Films that contain tin, electron affinity, minimum direct gap and ionisation energy

Calculated electron affinity, minimum direct gap and ionisation energy for 8 films that contain tin (LAK, VASP). Structures were relaxed beforehand with PBEsol.

| crystal | crystal structure | film | electron affinity (eV) | minimum direct gap (eV) | ionisation energy (eV) |
|---|---|---|---|---|---|
| SnF2(111) | fluorite | 16.7 Å | 2.31 | 3.60 | 5.731 |
| SnS2(001) | Fd-3m | 10.3 Å | 4.85 | 1.41 | 6.264 |
| GeSnTe2(010) | Cm | 4.3 Å | 3.75 | 0.70 | 4.270 |
| MgSnN2(11-20) | P3m1 | 6.8 Å | 4.57 | 0.85 | 5.425 |
| SnSiO4(010) | Pc | 10.7 Å | 4.99 | 3.54 | 8.382 |
| Sn3Se2S(10-10) | P-3m1 | 3.6 Å | 4.12 | 0.44 | 4.365 |
| SnO2(0001) | P3_221 | 10.4 Å | 5.38 | 2.30 | 7.675 |
| GeSnO4(010) | Cmmm | 6.6 Å | 6.12 | 1.98 | 8.086 |

The largest minimum direct gap in the table is that of SnF2(111) (3.60 eV), the smallest that of Sn3Se2S(10-10) (0.44 eV). There is a general tendency here for a larger minimum direct gap to go with a higher ionisation energy.

Against the trend, SnF2(111) has an ionisation energy of 5.731 eV, lower than the 8.086 eV of GeSnO4(010), even though its minimum direct gap of 3.60 eV is larger than the 1.98 eV of GeSnO4(010). Similar minimum direct gap, different ionisation energy: SnF2(111) has 3.60 eV and 5.731 eV, SnSiO4(010) has 3.54 eV and 8.382 eV.